Crystals of space group Immm: calculated mean nearest-neighbour distance, formation energy and density of states near the Fermi level

The table below lists the mean nearest-neighbour distance, formation energy and density of states near the Fermi level of 13 crystals of space group Immm, calculated with HSE06 in the unnamed code.

```
crystal   mean nearest-neighbour distance (Å)  formation energy (eV/atom)  DOS within 0.2 eV of the Fermi level (states/eV per atom)
Y2TaAs3O                               2.4637                     −1.4250                                                      0.071
HfTi2C3                                2.1799                     −0.9777                                                      0.100
TaAl2N3O                               1.8377                     −0.4446                                                      0.087
Nb2CoSi2                               2.3902                     −0.6657                                                      0.436
NbMo3                                  2.7254                     −0.1005                                                      0.363
Sc2AlSi2                               2.5669                     −0.7563                                                      0.360
Ti2VC3                                 2.1023                     −0.8783                                                      0.243
Ti2TaC3                                2.1633                     −0.9960                                                      0.202
ZrTi2C3                                2.1831                     −0.9438                                                      0.103
Lu2AlSi2                               2.6345                     −0.7422                                                      0.348
VMo3                                   2.6747                     −0.1219                                                      0.359
TiMo3                                  2.6829                     −0.1206                                                      0.448
Zr2AlSi2                               2.5738                     −0.8261                                                      0.358
```

Sorting the table by density of states near the Fermi level shows the mean nearest-neighbour distance mostly increasing along with it. Compare Ti2VC3 and Y2TaAs3O. The density of states near the Fermi level of Ti2VC3 (0.243 states/eV per atom) is higher than that of Y2TaAs3O (0.071 states/eV per atom), but the mean nearest-neighbour distance of Ti2VC3 (2.1023 Å) is smaller than that of Y2TaAs3O (2.4637 Å). Nb2CoSi2 and Lu2AlSi2 also go against the tendency: Nb2CoSi2 has the higher density of states near the Fermi level (0.436 states/eV per atom against 0.348 states/eV per atom), yet its mean nearest-neighbour distance is smaller than that of Lu2AlSi2 (2.3902 Å against 2.6345 Å). The mean nearest-neighbour distance ranges from 1.8377 Å for TaAl2N3O to 2.7254 Å for NbMo3.